The table below gives volumes per atom for 11 crystals of space group Cm, calculated with PBE using VASP 6.6.1. The column with the mean atomic mass was not calculated. It is simply worked out from the chemical formula.

\begin{tabular}{lrr}
\hline
crystal & volume per atom (Å³) & mean atomic mass (u) \\
\hline
Al6Ga2SbP7 & 21.875 & 40.0 \\
Sn4TeSeS6 & 26.147 & 72.8 \\
CsCuH4SO5 & 13.598 & 26.0 \\
AlGa4Sb4N & 25.485 & 80.7 \\
KScCd2F8 & 19.423 & 38.4 \\
SrMg2Al2 & 25.992 & 38.0 \\
AlGa5In2As6N2 & 21.441 & 67.7 \\
AlIn2AsN2 & 17.452 & 59.9 \\
YAlO3 & 12.905 & 32.8 \\
B4AsN3 & 7.780 & 20.0 \\
HfTiV2Si8 & 14.249 & 46.1 \\
\hline
\end{tabular}

Of the crystals listed, Sn4TeSeS6 has the largest volume per atom (26.147 Å³) and B4AsN3 the smallest (7.780 Å³). Across the table, a larger volume per atom tends to go with a higher mean atomic mass. SrMg2Al2 and AlIn2AsN2 go against this tendency. SrMg2Al2 has the larger volume per atom of the two (25.992 Å³ against 17.452 Å³), yet its mean atomic mass (38.0 u) is lower than that of AlIn2AsN2 (59.9 u). The same happens for KScCd2F8 and HfTiV2Si8. Although KScCd2F8 has a larger volume per atom (19.423 Å³, against 14.249 Å³ for HfTiV2Si8), its mean atomic mass is lower, at 38.4 u compared with 46.1 u. Of the crystals in the table, 3 contain gallium. Their volume per atom averages 22.934 Å³, while the other crystals average 17.193 Å³. Keep in mind that PBE usually overestimates volumes slightly. The densities are therefore a little too low.